### Calculated band gap, effective hole mass and effective electron mass of crystals that contain nitrogen

For 6 crystals that contain nitrogen, the band gap, effective hole mass and effective electron mass were computed with PBE using FLEUR MaX-R8.1, and the results are collected in the following table. These calculations start from structures relaxed with a different method, LDA. The mean atomic mass in the table is not a calculated result but follows from the chemical formula.

| crystal | structure | band gap (eV) | hole mass (mₑ) | mean atomic mass (u) | electron mass (mₑ) |
|---|---|---|---|---|---|
| Sc5InN6 | P-3m1 | 0.31 | 0.39 | 35.3 | 0.3 |
| YInN2 | R-3m | 1.91 | 0.63 | 57.9 | 0.2 |
| GaN | wurtzite | 2.11 | 0.43 | 41.9 | 0.2 |
| Zr2SN2 | P6_3/mmc | 0.61 | 0.47 | 48.5 | 0.4 |
| ScN | P6_3/mmc | 0.37 | 0.34 | 29.5 | 0.3 |
| Sc2AlInN4 | Pmmm | 0.84 | 0.39 | 36.0 | 0.3 |

- In general, the effective hole mass is larger where the mean atomic mass is higher.
- The 3 crystals that contain scandium have a mean effective hole mass of 0.37 mₑ, against 0.51 mₑ for the rest.
- The effective hole masses range from 0.34 mₑ for ScN to 0.63 mₑ for YInN2.